This table gives calculated mean nearest-neighbour distance and effective electron mass for 12 crystals that contain thallium. The method is PBE, and the program is GPAW.

| crystal | mean nearest-neighbour distance (Å) | electron mass (mₑ) |
|---|---|---|
| Tl2ICl (P4/mmm) | 3.44 | 0.41 |
| TaTlPb2O6 (Fm-3m) | 2.21 | 0.28 |
| Cs2GaTlBr3F3 (R3m) | 2.67 | 0.42 |
| TlBiS2 (R-3m) | 2.95 | 0.16 |
| NbTl6AsSe8 (P-43m) | 2.72 | 0.38 |
| Y3ZnTlAs4 (P-43m) | 2.73 | 0.70 |
| InTl2SbS4 (P-42m) | 2.68 | 0.40 |
| Tl3AsSe3 (R3m) | 2.75 | 0.36 |
| Y3ZnTlAs2P2 (Cmm2) | 2.66 | 0.73 |
| GaTlTeSe (Fmmm) | 2.75 | 0.44 |
| TaTlO4 (Cmc2_1) | 2.04 | 0.37 |
| RbTlSn2I6 (P4/mmm) | 3.37 | 0.09 |

Sorting by effective electron mass leaves the mean nearest-neighbour distance without a recognisable pattern. The largest mean nearest-neighbour distance belongs to Tl2ICl (3.44 Å), the smallest mean nearest-neighbour distance to TaTlO4 (2.04 Å).